## Work function and density of states near the Fermi level of films with (110) faces

I calculated the work function and density of states near the Fermi level of 11 films with (110) faces with r2SCAN, running VASP 6.6.1, and set out the values in the table below. I did not relax the structures with the method used for the properties but beforehand, with PBEsol.

| crystal | crystal structure | film | work function (eV) | DOS within 0.2 eV of the Fermi level (states/eV per atom) |
|---|---|---|---|---|
| CuAu(110) | P4/mmm | 8.0 Å | 4.9 | 0.271 |
| W(110) | bcc | 11.2 Å | 4.9 | 0.611 |
| AlFe3(110) | Fm-3m | 6.0 Å | 4.8 | 0.648 |
| CoNiSiGe(110) | Pmm2 | 6.7 Å | 4.8 | 0.658 |
| TiCuRu2(110) | P4/mmm | 6.5 Å | 4.8 | 1.075 |
| MnFe2NiPt2(110) | P4/mmm | 7.6 Å | 4.7 | 0.690 |
| TiRu2W(110) | P4/mmm | 6.3 Å | 4.6 | 0.672 |
| MnNi2Sn(110) | Heusler | 6.3 Å | 4.6 | 0.463 |
| TiRh2W(110) | P4/mmm | 5.9 Å | 4.4 | 0.901 |
| TiVSi4(110) | F222 | 8.1 Å | 4.1 | 0.583 |
| LaH2(110) | fluorite | 5.9 Å | 1.6 | 0.368 |

Between work function and density of states near the Fermi level the table shows no evident connection.